The table below lists the band gap, elastic constant C11, density of states near the Fermi level and minimum optical phonon frequency of 9 crystals of space group P-3m1 that contain antimony, as calculated with PBEsol in VASP.

\begin{tabular}{lrrrr}
\hline
crystal & band gap (eV) & C11 (GPa) & DOS within 0.2 eV of the Fermi level (states/eV per atom) & min. optical phonon at Γ (cm⁻¹) \\
\hline
CaSn2Sb2 & 0.0 & 59.82 & 0.6 & 36.92 \\
CuPdSb2 & 0.0 & 140.42 & 0.4 & 93.75 \\
NiCuSb2 & 0.0 & 166.55 & 0.4 & 116.84 \\
AlIn2SbP2 & 0.0 & 117.71 & 0.4 & 66.55 \\
CuPtSb2 & 0.0 & 149.07 & 0.3 & 74.98 \\
Zn2CdSb2 & 0.0 & 83.16 & 0.3 & 47.84 \\
CaHg2Sb2 & 0.0 & 69.95 & 0.2 & 28.78 \\
CaZn2Sb2 & 0.0 & 92.83 & 0.0 & 38.96 \\
SrCd2Sb2 & 0.0 & 81.30 & 0.0 & 42.41 \\
\hline
\end{tabular}

The minimum optical phonon frequency ranged from 28.78 cm⁻¹ for CaHg2Sb2 to 116.84 cm⁻¹ for NiCuSb2. A higher minimum optical phonon frequency was usually found in the crystals whose elastic constant C11 was higher. This tendency did not hold for CuPtSb2 and CuPdSb2. Although CuPtSb2 had the higher elastic constant C11 (149.07 GPa against 140.42 GPa), its minimum optical phonon frequency of 74.98 cm⁻¹ was lower than the 93.75 cm⁻¹ of CuPdSb2. A mean minimum optical phonon frequency of 95.19 cm⁻¹ was found for the 3 crystals that contain copper, against 43.58 cm⁻¹ for the rest. Band gaps calculated with PBEsol are usually smaller than measured ones.